Table of volume per atom, density and density of states near the Fermi level for a set of crystals that contain bismuth

Calculations with RPBE in GPAW have now been completed for 10 crystals that contain bismuth, and the table presents the resulting volume per atom, density and density of states near the Fermi level. It should be stated that the mean atomic mass follows from the formula alone and is not a calculated quantity.

| crystal | mean atomic mass (u) | volume per atom (Å³) | density (g/cm³) | DOS within 0.2 eV of the Fermi level (states/eV per atom) |
|---|---|---|---|---|
| LaBi (rock salt) | 173.9 | 38.04 | 7.594 | 0.124 |
| LuBi (rock salt) | 192.0 | 31.28 | 10.191 | 0.141 |
| YBi (rock salt) | 148.9 | 32.59 | 7.588 | 0.146 |
| ScBi (rock salt) | 127.0 | 28.20 | 7.476 | 0.195 |
| Cu2SnBi (P-6m2) | 113.7 | 21.47 | 8.794 | 0.416 |
| Ti4GaBiC2 (P-6m2) | 61.8 | 15.29 | 6.708 | 0.491 |
| AuPd3SnBi (P3m1) | 140.7 | 19.48 | 11.991 | 0.511 |
| PtBi (NiAs type) | 202.0 | 24.08 | 13.929 | 0.511 |
| In3Bi (Fm-3m) | 138.4 | 30.48 | 7.538 | 0.518 |
| LaBi3 (Cu3Au type) | 191.5 | 32.62 | 9.746 | 0.597 |

The highest density in the table belongs to PtBi (13.929 g/cm³), the lowest to Ti4GaBiC2 (6.708 g/cm³). Crystals with a higher density tend to have a higher mean atomic mass as well, although the relation is not strict. This does not hold for Cu2SnBi and YBi. The density is 8.794 g/cm³ for Cu2SnBi and 7.588 g/cm³ for YBi, while the mean atomic mass is 113.7 u and 148.9 u, so the mean atomic mass of Cu2SnBi is lower. The lower density of YBi relative to Cu2SnBi, despite its heavier atoms, is explained by its volume per atom of 32.59 Å³, compared with 21.47 Å³ for Cu2SnBi. The tendency is not followed by AuPd3SnBi and LaBi either. For AuPd3SnBi the density is 11.991 g/cm³ and for LaBi it is 7.594 g/cm³, so that AuPd3SnBi has the higher density. Its mean atomic mass, however, is lower: 140.7 u for AuPd3SnBi against 173.9 u for LaBi. Its heavier atoms notwithstanding, LaBi is less dense than AuPd3SnBi. The explanation lies in the volume per atom, which is 38.04 Å³ for LaBi and 19.48 Å³ for AuPd3SnBi. The density increases steadily along the series ScBi 7.476 g/cm³, YBi 7.588 g/cm³, LaBi 7.594 g/cm³, in which one element is replaced by the next heavier member of its group.